**Table: distance to the site's neighbours, change in volume per atom and density of states near the Fermi level of cadmium-doped crystals**

The table lists the distance to the site's neighbours, change in volume per atom and density of states near the Fermi level of 11 cadmium-doped crystals, calculated with r2SCAN+SOC in the unnamed plane-wave code.

```
crystal,crystal structure,defect,mean distance to neighbours (Å),change in volume (%),DOS within 0.4 eV of the Fermi level (states/eV per atom)
Ti3Au,Pm-3n,"Cd-doped, cell of 64 atoms",2.884,0.424,0.97
Ta2Si,I4/mcm,"Cd-doped, cell of 24 atoms",2.700,2.165,0.52
LiNi2P2,I4/mmm,"Cd-doped, cell of 25 atoms",2.928,1.948,0.48
ScInPdPt,F-43m,"Cd-doped, cell of 32 atoms",2.844,-0.148,0.46
AlCo,CsCl type,"Cd-doped, cell of 32 atoms",2.531,1.902,0.40
In2Pt,antifluorite,"Cd-doped, cell of 24 atoms",2.805,-0.114,0.40
Al,fcc,"Cd-doped, cell of 27 atoms",2.873,1.615,0.35
Sc2AlSi2,P4/mbm,"Cd-doped, cell of 30 atoms",2.686,1.112,0.33
MnAl12,Im-3,"Cd-doped, cell of 26 atoms",2.832,1.425,0.30
TaC,rock salt,"Cd-doped, cell of 54 atoms",2.333,0.763,0.27
NbN,WC type,"Cd-doped, cell of 36 atoms",2.376,0.885,0.21
```

Cd-doped Ti3Au shows the highest density of states near the Fermi level in the table (0.97 states/eV per atom). The lowest density of states near the Fermi level belongs to Cd-doped NbN (0.21 states/eV per atom). As a rule, the distance to the site's neighbours rises as the density of states near the Fermi level rises, although individual crystals deviate. Compare Cd-doped Ta2Si and Cd-doped Al: the density of states near the Fermi level is 0.52 states/eV per atom for Cd-doped Ta2Si and 0.35 states/eV per atom for Cd-doped Al, so Cd-doped Ta2Si has the higher density of states near the Fermi level. Its distance to the site's neighbours is nevertheless smaller, at 2.700 Å against 2.873 Å.